Maximum gap near the Fermi level, change in volume per atom and distance to the site's neighbours of arsenic-doped crystals

For 6 arsenic-doped crystals, the maximum gap near the Fermi level, change in volume per atom and distance to the site's neighbours are given in the following table. The values were obtained from calculations with GFN1-xTB in tblite 0.8.0.

```
crystal	crystal structure	defect	max. gap near the Fermi level (eV)	change in volume (%)	mean distance to neighbours (Å)
SiC5	P3m1	As-doped, +0.75% biaxial strain in the (0001) plane, cell of 54 atoms	1.143	1.8	1.92
Ge3C5	P-43m	As-doped, cell of 64 atoms	1.536	0.1	2.02
Si4GeC5	Cm	As-doped, cell of 30 atoms	1.861	4.2	2.27
WS2	P6_3/mmc	As-doped, +3% biaxial strain in the (0001) plane, cell of 24 atoms	0.558	-1.9	2.52
WMoSe2S2	P-6m2	As-doped, cell of 24 atoms	0.350	-2.8	2.55
W2SeS3	Pmn2_1	As-doped, cell of 24 atoms	0.867	-2.8	2.55
```

It can be seen that change in volume per atom and maximum gap near the Fermi level mostly rise together: the crystals with a larger change in volume per atom usually have a larger maximum gap near the Fermi level. An exception to this tendency is formed by As-doped SiC5 and As-doped Ge3C5. The change in volume per atom of As-doped SiC5 is larger (1.8 % against 0.1 %), yet its maximum gap near the Fermi level (1.143 eV) is smaller than that of As-doped Ge3C5 (1.536 eV). A mean change in volume per atom of -2.5 % is found for the 3 crystals that contain sulfur, and one of 2.0 % for all the others.